The table below gives the defect formation energy and maximum gap near the Fermi level of 17 point defects in crystals that contain sodium, calculated with PBE in GPAW.

\begin{tabular}{lrrrr}
\hline
crystal & crystal structure & defect & defect formation energy (eV) & max. gap near the Fermi level (eV) \\
\hline
NaCrSeS & R3m & S vacancy, cell of 27 atoms & 3.15 & 0.500 \\
NaInSO & Pmm2 & O vacancy, cell of 31 atoms & 3.34 & 0.621 \\
NaLiS2 & P3m1 & Li vacancy (site 3 of 4), cell of 47 atoms & 2.28 & 0.965 \\
Na2AgBi3S6 & C2/m & Bi vacancy (site 1 of 2), cell of 23 atoms & 2.80 & 1.123 \\
Na2PtO2 & Immm & Pt interstitial, −1.2\% biaxial strain in the (001) plane, cell of 36 atoms & 3.95 & 1.185 \\
Na3BN2 & P2\_1/c & B interstitial, cell of 25 atoms & 2.59 & 1.247 \\
Na2NbSbO6 & R3 & O vacancy (3-fold site), cell of 39 atoms & 3.60 & 1.832 \\
KNaTe & Pnma & K interstitial, cell of 25 atoms & 2.05 & 1.956 \\
NaO & P-62m & Na vacancy (site 2 of 2), cell of 35 atoms & 2.19 & 1.975 \\
KNa2AuO2 & Pnnm & K vacancy, cell of 23 atoms & 2.50 & 2.025 \\
Na5AgF6 & P2/m & F vacancy (site 3 of 4), cell of 23 atoms & 5.80 & 2.061 \\
Na5ReO6 & C2/m & O vacancy (site 2 of 2), cell of 35 atoms & 4.58 & 2.088 \\
KNaSb2O6 & R3 & K interstitial, cell of 31 atoms & -0.19 & 2.617 \\
NaH & I4/mmm & O interstitial, +1\% biaxial strain in the (001) plane, cell of 33 atoms & -3.35 & 3.706 \\
Na3ZrF8 & Cmcm & Zr-on-Na antisite (site 2 of 2), cell of 24 atoms & -7.22 & 3.754 \\
K2NaCl3 & P-3m1 & K vacancy, cell of 23 atoms & 5.10 & 5.081 \\
Cs2NaYF6 & Fm-3m & Na interstitial, cell of 31 atoms & 3.08 & 6.586 \\
\hline
\end{tabular}

The maximum gap near the Fermi level and the defect formation energy do not appear to be related in any consistent way here. Averaged over the 3 crystals that contain fluorine, the maximum gap near the Fermi level is 4.134 eV. For the remaining crystals the average is 1.923 eV. The maximum gap near the Fermi level ranges from 0.500 eV for the S vacancy in NaCrSeS up to 6.586 eV for the Na interstitial in Cs2NaYF6.